### Calculated mean nearest-neighbour distance and in-plane Young's modulus for single layers that contain sulfur

For 15 single layers that contain sulfur, the table gives mean nearest-neighbour distance and in-plane Young's modulus. Everything in it was computed with CHGNet 0.3.0 in the chgnet package.

| crystal | mean nearest-neighbour distance (Å) | in-plane Young's modulus (N/m) |
|---|---|---|
| GaS | 2.3563 | 37.54 |
| WS2 | 2.4067 | 74.85 |
| MoS2 | 2.4172 | 75.50 |
| ReSeS | 2.4311 | 40.55 |
| WSeS | 2.4592 | 64.40 |
| GaAgSeS | 2.4617 | 11.47 |
| Mo2Se3S | 2.4832 | 84.34 |
| W2Se3S | 2.4848 | 70.43 |
| Nb2Se3S | 2.5539 | 33.63 |
| TiTeS | 2.5555 | 25.24 |
| GaTlSeS | 2.5820 | 31.60 |
| SnS2 | 2.6021 | 28.53 |
| SnSeS | 2.6502 | 23.95 |
| SnTeS | 2.7538 | 6.04 |
| Bi2S3 | 2.7869 | 18.76 |

Mo2Se3S has the highest in-plane Young's modulus in the table (84.34 N/m), and SnTeS has the lowest in-plane Young's modulus (6.04 N/m). The mean nearest-neighbour distance and the in-plane Young's modulus tend to move in opposite directions here. Where the mean nearest-neighbour distance is larger, the in-plane Young's modulus is usually lower.

Mo2Se3S and GaS go against it. The mean nearest-neighbour distance of Mo2Se3S is larger than that of GaS (2.4832 Å and 2.3563 Å), but the in-plane Young's modulus of Mo2Se3S is higher: 84.34 N/m compared with 37.54 N/m. The same thing happens with GaTlSeS and GaAgSeS. The mean nearest-neighbour distance of GaTlSeS is larger than that of GaAgSeS (2.5820 Å vs. 2.4617 Å), yet its in-plane Young's modulus is higher (31.60 N/m vs. 11.47 N/m). For the 3 crystals that contain tungsten, the mean in-plane Young's modulus is 69.89 N/m. For all the others it is 34.76 N/m.